### Point defects in crystals that contain bismuth: defect formation energy and outward shift of the neighbours

Here are 10 point defects in crystals that contain bismuth with their defect formation energy and outward shift of the neighbours. Every value comes from an r2SCAN+D3(BJ) calculation in VASP.

```json
[
  {"crystal": "BiSb5Te9", "crystal structure": "P3m1", "defect": "Te vacancy (site 1 of 9), cell of 44 atoms", "defect formation energy (eV)": 1.66, "mean outward shift of neighbours (Å)": -0.14},
  {"crystal": "BiSb3Te3Se3", "crystal structure": "R3m", "defect": "Te vacancy (site 3 of 3), cell of 29 atoms", "defect formation energy (eV)": 1.72, "mean outward shift of neighbours (Å)": -0.12},
  {"crystal": "BiSbTeSe2", "crystal structure": "R3m", "defect": "Te-on-Bi antisite, cell of 35 atoms", "defect formation energy (eV)": 1.76, "mean outward shift of neighbours (Å)": -0.07},
  {"crystal": "BiSbTe2Se", "crystal structure": "R3m", "defect": "Sb vacancy (site 1 of 2), cell of 29 atoms", "defect formation energy (eV)": 1.80, "mean outward shift of neighbours (Å)": 0.00},
  {"crystal": "BiSb5Te5S4", "crystal structure": "Cm", "defect": "Sb vacancy (site 4 of 5), cell of 29 atoms", "defect formation energy (eV)": 1.85, "mean outward shift of neighbours (Å)": 0.09},
  {"crystal": "Bi4Te3S3", "crystal structure": "R3m", "defect": "Te-on-Bi antisite (site 3 of 4), cell of 30 atoms", "defect formation energy (eV)": 1.87, "mean outward shift of neighbours (Å)": 0.01},
  {"crystal": "BiSI", "crystal structure": "Pnma", "defect": "Bi-on-S antisite, cell of 24 atoms", "defect formation energy (eV)": 2.11, "mean outward shift of neighbours (Å)": 0.11},
  {"crystal": "PdBi2", "crystal structure": "I4/mmm", "defect": "Bi-on-Pd antisite, cell of 27 atoms", "defect formation energy (eV)": 2.62, "mean outward shift of neighbours (Å)": 0.21},
  {"crystal": "NaBiAsBr", "crystal structure": "R3m", "defect": "Bi vacancy, cell of 27 atoms", "defect formation energy (eV)": 3.04, "mean outward shift of neighbours (Å)": 0.07},
  {"crystal": "Bi2SeO5", "crystal structure": "Aem2", "defect": "Se vacancy, cell of 31 atoms", "defect formation energy (eV)": 6.48, "mean outward shift of neighbours (Å)": 0.52}
]
```

Looking at outward shift of the neighbours, the range runs from -0.14 Å for the Te vacancy in BiSb5Te9 up to 0.52 Å for the Se vacancy in Bi2SeO5. On the whole, the crystals with a larger outward shift of the neighbours are also the ones with a higher defect formation energy.

Compare the Bi-on-S antisite in BiSI and the Bi vacancy in NaBiAsBr. The outward shift of the neighbours of the Bi-on-S antisite in BiSI is larger (0.11 Å against 0.07 Å), but its defect formation energy is lower (2.11 eV against 3.04 eV). Split the table: the 6 crystals that contain tellurium average -0.04 Å in outward shift of the neighbours, the remaining ones 0.23 Å.

The defect energies are for neutral defects, with atoms exchanged with the pure elements.